Calculated values of electron affinity and minimum direct gap are given below for 7 films that contain chlorine. All were obtained with LDA using VASP. All crystal structures had first been relaxed with PBE before the values were calculated.

| crystal | crystal structure | film | electron affinity (eV) | minimum direct gap (eV) |
|---|---|---|---|---|
| CsKSnCl6(110) | F-43m | 14.9 Å | 4.9 | 2.47 |
| K2PdCl6(111) | Fm-3m | 23.0 Å | 5.9 | 1.11 |
| BaClF(100) | P4/nmm | 11.1 Å | 1.5 | 4.90 |
| BiSeCl(001) | Pnma | 15.6 Å | 4.8 | 1.58 |
| Na4MgTe2Cl2(100) | I4/mmm | 5.9 Å | 3.1 | 2.04 |
| NaAgBrCl(11-20) | R3m | 8.3 Å | 3.7 | 2.26 |
| AgCl(001) | rock salt | 16.8 Å | 5.1 | 2.03 |

Where the minimum direct gap is larger, the electron affinity is, as a rule, smaller. This tendency is not followed by CsKSnCl6(110) and Na4MgTe2Cl2(100). Although CsKSnCl6(110) has the larger minimum direct gap (2.47 eV against 2.04 eV), its electron affinity is larger (4.9 eV against 3.1 eV). The electron affinity is 3.1 eV for Na4MgTe2Cl2(100) and 5.1 eV for AgCl(001), a clear difference, even though the minimum direct gap is almost the same (2.04 eV and 2.03 eV). Of all entries, the minimum direct gap is largest for BaClF(100) (4.90 eV) and smallest for K2PdCl6(111) (1.11 eV).